Crystals of space group P-3m1: Debye temperature and bulk modulus

The table lists the Debye temperature and bulk modulus of 18 crystals of space group P-3m1, which we calculate with PBEsol in VASP 6.6.1.

| crystal | elastic Debye temperature (K) | bulk modulus (GPa) |
|---|---|---|
| Cd3Pd2 | 201.28 | 102.25 |
| Zn2CdSb2 | 192.31 | 55.41 |
| CsAu3S2 | 92.81 | 11.96 |
| Ti2O3 | 434.63 | 60.72 |
| TaNbN2 | 626.61 | 341.79 |
| HfTa2C3 | 587.88 | 311.35 |
| ZnCdC2N4 | 341.60 | 108.36 |
| AlGa2F9 | 593.12 | 123.34 |
| GeSn | 212.31 | 49.12 |
| In3Ir2 | 259.76 | 151.60 |
| Rb2GeF6 | 230.69 | 26.85 |
| ScInCu2O4 | 389.36 | 141.22 |
| LiSbTe2 | 209.65 | 34.89 |
| NbAl2Ru3 | 497.07 | 239.30 |
| Sc3AuPt2 | 246.22 | 138.58 |
| CdPb2Te3 | 164.25 | 48.39 |
| SiGe5 | 383.60 | 72.65 |
| Ba3ZrSn2O9 | 508.09 | 156.34 |

The highest Debye temperature belongs to TaNbN2, with 626.61 K. At the other end, the Debye temperature of CsAu3S2 is lowest, with 92.81 K. The data show a broad trend in which the bulk modulus is higher where the Debye temperature is higher.

Compared with Sc3AuPt2, Ti2O3 has a higher Debye temperature (434.63 K against 246.22 K) but a lower bulk modulus (60.72 GPa against 138.58 GPa), contrary to the trend. Rb2GeF6 also departs from the trend. It has the higher Debye temperature (230.69 K against 192.31 K for Zn2CdSb2), yet its bulk modulus is lower (26.85 GPa against 55.41 GPa).